Crystals that contain germanium: formation energy, elastic constant C44 and Young's modulus

Below are 17 crystals that contain germanium with their formation energy, elastic constant C44 and Young's modulus. The values come from MACE-MPA-0 calculations run in MACE. No calculation lies behind the mean atomic mass. It follows directly from the formula.

```
crystal      structure  formation energy (eV/atom)  C44 (GPa)  Young's modulus (GPa)  mean atomic mass (u)
SiGeO4         P-42_1m                      -2.274     181.78                    406                 27.45
Si5GeSnC5         P3m1                       0.154      71.67                    191                 32.65
GeO2            P3_221                      -1.790      32.02                     65                 34.88
GeC        zinc blende                       0.362     152.43                    284                 42.32
SrGe2PbO6       P4/mmm                      -1.895     138.55                    249                 53.61
Cr3Fe3Ge2        P-6m2                      -0.011      43.84                    144                 58.60
CoNiGe4         P4/nmm                      -0.165      36.32                    108                 68.02
Si4Ge5Pb           R3m                       0.110      25.52                     81                 68.27
TaSi3Ge4         P-4m2                       0.301      30.52                     64                 69.47
TaCo6Ge6        P6/mmm                      -0.192      63.74                    214                 74.64
GeSnTeS            R3m                      -0.244      15.86                     38                 87.75
GeSn          wurtzite                       0.014      20.57                     60                 95.67
GeTe         rock salt                      -0.104      17.91                     79                100.11
TiTaGe          I4/mmm                      -0.467      71.31                    118                100.48
MnPtGe        P4_2/mmc                      -0.281      29.32                     69                107.55
GaAuGeTe4          I-4                      -0.186      18.34                     34                121.39
Al2Pt9Ge        P4/mmm                      -0.562      87.43                    198                156.86
```

- The elastic constant C44 is highest for SiGeO4, at 181.78 GPa, and lowest for GeSnTeS, at 15.86 GPa.
- The Young's modulus mostly follows the elastic constant C44. A higher elastic constant C44 usually comes with a higher Young's modulus.
- GeO2 and Si4Ge5Pb go against this. Although GeO2 has the higher elastic constant C44 of the two (32.02 GPa and 25.52 GPa), its Young's modulus of 65 GPa is lower than the 81 GPa of Si4Ge5Pb.